The mean nearest-neighbour distance and band gap of crystals that contain arsenic

This table gives calculated values of the mean nearest-neighbour distance and band gap for 10 crystals that contain arsenic. The calculations were carried out with revTPSS in VASP.

| crystal | structure | mean nearest-neighbour distance (Å) | band gap (eV) |
|---|---|---|---|
| YAuAs2 | P4/nmm | 2.82 | 0.0 |
| GaInAs2 | P-4m2 | 2.52 | 0.0 |
| CdSnAs2 | I-42d | 2.64 | 0.0 |
| ZrRuAs | P-62m | 2.60 | 0.0 |
| TaAs | WC type | 2.61 | 0.0 |
| Sr3SbAs | Pm-3m | 3.15 | 0.3 |
| B2SbAs | P-4m2 | 2.14 | 0.7 |
| AlInAs2 | Pmn2_1 | 2.50 | 0.8 |
| Ga3AlAs4 | P-43m | 2.46 | 1.0 |
| AlAs | zinc blende | 2.46 | 1.5 |

As a rule, though not without exceptions, the crystals whose mean nearest-neighbour distance is larger are those whose band gap is smaller. Not every pair follows this rule. With 3.15 Å against 2.52 Å, Sr3SbAs has a larger mean nearest-neighbour distance than GaInAs2, but its band gap is larger: 0.3 eV compared with 0.0 eV.